## A survey of mean nearest-neighbour distance, effective hole mass and formation energy in crystals that contain barium

For 12 crystals that contain barium, we collect here the mean nearest-neighbour distance, effective hole mass and formation energy as calculated with PBE using GPAW 26.7.0. Note on the columns: the mean atomic mass is derived from the formula, not from the calculations.

| crystal | mean nearest-neighbour distance (Å) | hole mass (mₑ) | formation energy (eV/atom) | mean atomic mass (u) |
|---|---|---|---|---|
| Ba3Mg2ZnB3O9F3 (R3) | 1.76 | 2.371 | −2.82 | 36 |
| BaTi3Pb2O9 (P3m1) | 2.02 | 1.628 | −2.54 | 56 |
| Ba2NaLiPd2H6 (P-3m1) | 2.05 | 0.571 | −0.43 | 44 |
| Ba3Mn4PbO12 (P-3m1) | 2.11 | 2.906 | −2.00 | 52 |
| BaZr2TiPb2O9 (P3m1) | 2.14 | 1.688 | −2.67 | 62 |
| Ba2ZrTiO6 (P4/mmm) | 2.20 | 1.285 | −3.16 | 51 |
| BaCaHf2O6 (Fm-3m) | 2.26 | 1.265 | −3.23 | 63 |
| Ba3CdP2O (P4/mmm) | 2.59 | 0.327 | −1.21 | 86 |
| BaLi2Se2 (I4/mmm) | 2.76 | 0.577 | −1.55 | 62 |
| BaCd2AsP (P4mm) | 2.79 | 0.333 | −0.52 | 94 |
| BaNa2S2 (P-3m1) | 2.91 | 0.959 | −1.49 | 49 |
| Ba4Se3O (Pm-3m) | 3.25 | 1.206 | −1.98 | 100 |

There is a general trend for the formation energy to be lower where the effective hole mass is larger. Not every crystal follows this pattern. Compare Ba3Mn4PbO12 and BaCaHf2O6, whose effective hole mass values are 2.906 mₑ and 1.265 mₑ, respectively. Although the effective hole mass of Ba3Mn4PbO12 is larger, its formation energy (−2.00 eV/atom) is higher than that of BaCaHf2O6 (−3.23 eV/atom). Ba2NaLiPd2H6 and BaLi2Se2 have nearly the same effective hole mass (0.571 mₑ and 0.577 mₑ), yet their formation energy values differ clearly, at −0.43 eV/atom and −1.55 eV/atom. Among these crystals, Ba3Mn4PbO12 has the largest effective hole mass at 2.906 mₑ, while Ba3CdP2O has the smallest at 0.327 mₑ. Taken as a group, the 3 crystals that contain lead show a mean effective hole mass of 2.074 mₑ. For the remaining crystals the mean is 0.988 mₑ.

These calculations cannot show whether all of the crystals here can be made, and a few of them exist only on paper so far.